Calculated density of states near the Fermi level, maximum atomic spin moment and work function, films that contain copper

The table covers 8 films that contain copper. Their density of states near the Fermi level, maximum atomic spin moment and work function were not measured but calculated, using PBEsol as implemented in VASP. Before these calculations, all structures were relaxed with PBE.

```
crystal          crystal structure                    film  DOS within 0.2 eV of the Fermi level (states/eV per atom)  max. spin moment of an atom (μB)  work function (eV)
Co3NiCu2(100)                 C2/m                   8.3 Å                                                      1.357                             1.741                5.09
CoNiCu(010)                   Imm2                   9.0 Å                                                      1.284                             1.869                4.88
Fe2CuAuBi2(001)                  –  8 Å, Bi at the surface                                                      1.121                             2.721                3.90
Fe2CuAuSb2(001)                  –  8 Å, Sb at the surface                                                      1.169                             2.779                4.23
FeCuSe2(11-20)                P3m1                   3.9 Å                                                      1.003                             2.780                5.15
MnAl2Cu(110)                P4/mmm                   8.0 Å                                                      0.576                             3.060                4.65
Fe2CuAuP2(001)                   –   8 Å, P at the surface                                                      1.228                             3.065                4.39
MnAlCoCu(110)                 P4mm                   8.3 Å                                                      0.601                             3.620                4.66
```

At the two ends of the range of maximum atomic spin moment stood MnAlCoCu(110) with 3.620 μB and Co3NiCu2(100) with 1.741 μB. Where the density of states near the Fermi level was higher, the maximum atomic spin moment was mostly smaller. Not every pair followed it. Fe2CuAuP2(001) had a higher density of states near the Fermi level than Fe2CuAuBi2(001) (1.228 states/eV per atom against 1.121 states/eV per atom), but a maximum atomic spin moment of 3.065 μB, which was larger than the 2.721 μB of Fe2CuAuBi2(001).